### Density and volume per atom of crystals of space group P-6m2

Listed below are 11 crystals of space group P-6m2 with their density and volume per atom, all calculated with revPBE using SIESTA 5.4.2.

```
crystal    density (g/cm³)  volume per atom (Å³)
CaMg4Mn               2.11                  25.2
ZrHfN2               10.18                  12.1
InAg3                 8.91                  20.4
YHSe                  5.44                  17.2
Cd2SeS                6.09                  22.9
CaMg4Hf               3.45                  25.3
NbVN2                 7.20                   9.9
Cu2TeSe               6.90                  20.1
CaMg4Sc               1.91                  26.3
Sc2TiAgN4             4.64                  13.5
CaMg4Ta               3.53                  24.9
```

Most crystals with a larger volume per atom show a lower density. Compared with Sc2TiAgN4, InAg3 goes against the tendency. Its volume per atom is larger (20.4 Å³ against 13.5 Å³), but its density is higher (8.91 g/cm³ against 4.64 g/cm³).

The volume per atom of InAg3 is larger than that of Sc2TiAgN4. Even so, InAg3 has the higher density. The reason is the mean atomic mass, which is 109.61 u for InAg3 and 37.71 u for Sc2TiAgN4. This difference in mass outweighs the difference in volume. For the 3 crystals that contain nitrogen, the mean volume per atom is 11.8 Å³, against 22.8 Å³ for the rest. revPBE usually overestimates volumes slightly. As a result, it slightly underestimates densities.